Surface energy and mean nearest-neighbour distance for a set of films with (010) faces that contain oxygen

Given: the surface energy and mean nearest-neighbour distance of 9 films with (010) faces that contain oxygen, as calculated with PET-MAD-S 1.6 in UPET.

| crystal | crystal structure | film | surface energy (J/m²) | mean nearest-neighbour distance (Å) |
|---|---|---|---|---|
| V2O5(010) | Pmmn | 17.4 Å | 0.74 | 1.6866 |
| NbVO5(010) | Cm | 5.5 Å | 0.55 | 1.7312 |
| TiO2(010) | Pbca | 4.6 Å | 0.92 | 1.8257 |
| ScIn2Cu3O6(010) | C2/m | 4.9 Å | 1.13 | 1.8767 |
| SrW2O6(010) | C2/m | 8.8 Å | 1.02 | 1.9133 |
| Ta2O5(010) | Pmmn | 6.6 Å | 0.81 | 1.9228 |
| HfO2(010) | P2_12_12 | 10.3 Å | 3.05 | 2.0077 |
| SnO2(010) | Pbcn | 11.7 Å | 1.61 | 2.0108 |
| Y2O3(010) | Pbcn | 11.6 Å | 1.68 | 2.2023 |

The largest mean nearest-neighbour distance belongs to Y2O3(010), at 2.2023 Å, and the smallest mean nearest-neighbour distance to V2O5(010), at 1.6866 Å. As a tendency, the mean nearest-neighbour distance is larger where the surface energy is higher. The tendency does not hold for ScIn2Cu3O6(010) against Ta2O5(010). With a surface energy of 1.13 J/m² against 0.81 J/m², ScIn2Cu3O6(010) still has a mean nearest-neighbour distance of 1.8767 Å, which is smaller than the 1.9228 Å of Ta2O5(010).